The table lists the work function and mean nearest-neighbour distance of 14 films with (100) faces. All values were calculated with PBEsol in GPAW 26.7.0.

| crystal | crystal structure | film | work function (eV) | mean nearest-neighbour distance (Å) |
|---|---|---|---|---|
| NiGe(100) | Pnma | 5.3 Å | 4.54 | 2.328 |
| W2Mo3(100) | – | 13 Å, Mo at the surface | 4.20 | 2.615 |
| YRu2Si2(100) | I4/mmm | 8.3 Å | 4.49 | 2.491 |
| AlCu3(100) | Pmmn | 4.2 Å | 4.71 | 2.560 |
| Sn(100) | I4_1/amd | 14.6 Å | 4.19 | 3.014 |
| CoGe(100) | C2/m | 17.1 Å | 4.57 | 2.355 |
| Y2AlSi2(100) | Immm | 6.1 Å | 3.66 | 2.668 |
| Ti2SiGe(100) | C2/m | 8.7 Å | 3.79 | 2.609 |
| Y3Au2(100) | P4/mbm | 12.1 Å | 3.54 | 2.911 |
| In(100) | I4/mmm | 7.7 Å | 3.96 | 3.157 |
| TaW(100) | Cmmm | 12.8 Å | 4.08 | 2.704 |
| TaNb(100) | Cmmm | 9.8 Å | 3.73 | 2.757 |
| HfCo2Si2(100) | I4/mmm | 7.4 Å | 4.67 | 2.322 |
| Ta3SiAs2P3(100) | – | 12 Å, Si at the surface | 4.49 | 2.517 |

AlCu3(100) has the largest work function, 4.71 eV. Y3Au2(100) has the smallest work function, 3.54 eV. The work function largely runs against the mean nearest-neighbour distance. Crystals with a larger mean nearest-neighbour distance mostly show a smaller work function. Compare Sn(100) with Y2AlSi2(100). The mean nearest-neighbour distance of Sn(100) is larger, at 3.014 Å against 2.668 Å. But its work function is larger, at 4.19 eV against 3.66 eV.